Density of states near the Fermi level and net spin moment per atom of crystals of space group R-3

Below are the density of states near the Fermi level and net spin moment per atom of 9 crystals of space group R-3. They were calculated with r2SCAN. The program was VASP 6.6.1. Before these calculations, the structures were relaxed with another method. That method was PBEsol. Unlike the other columns, the mean atomic mass does not come from the calculations. It is read off the formula.

```
crystal    DOS within 0.2 eV of the Fermi level (states/eV per atom)  mean atomic mass (u)  net moment per atom (μB)
Cr2Te3                                                         0.206                  97.4                     0.022
AlRuBi2O6                                                      0.402                  64.2                     0.100
La2AlRuO6                                                      0.421                  50.2                     0.100
La2MnFeO6                                                      0.200                  48.5                     0.100
CuSnO3                                                         0.570                  46.1                     0.200
CuSnF6                                                         0.534                  37.0                     0.125
CaY2CrO6                                                       0.543                  36.6                     0.200
TiFeO3                                                         0.183                  30.3                     0.800
VAlO3                                                          0.182                  25.2                     0.400
```

The density of states near the Fermi level ranges from 0.182 states/eV per atom for VAlO3 to 0.570 states/eV per atom for CuSnO3. Knowing the mean atomic mass of a crystal here says little about its density of states near the Fermi level.